This table covers 6 crystals of three elements. For each crystal it gives formation energy, band gap and effective hole mass, as calculated with PBEsol in Quantum ESPRESSO.

| crystal | formation energy (eV/atom) | band gap (eV) | hole mass (mₑ) |
|---|---|---|---|
| SrCa3O4 (C2/m) | −2.98 | 3.426 | 0.8 |
| BaLi2O2 (I4_1/amd) | −1.99 | 2.757 | 1.1 |
| CuBS2 (I-42d) | −0.43 | 1.619 | 0.6 |
| AlGa4P5 (I-4m2) | −0.44 | 1.446 | 0.2 |
| B8P3N5 (Cm) | −0.54 | 0.986 | 0.3 |
| Al6Sb5As (P31m) | −0.16 | 0.894 | 0.2 |

A larger effective hole mass mostly goes with a larger band gap. This is a tendency, not a strict rule. Compare BaLi2O2 with SrCa3O4. The effective hole mass of BaLi2O2 is larger: 1.1 mₑ against 0.8 mₑ. The band gap of BaLi2O2 is smaller: 2.757 eV against 3.426 eV.

Band gaps from PBEsol are typically too small compared with measurement.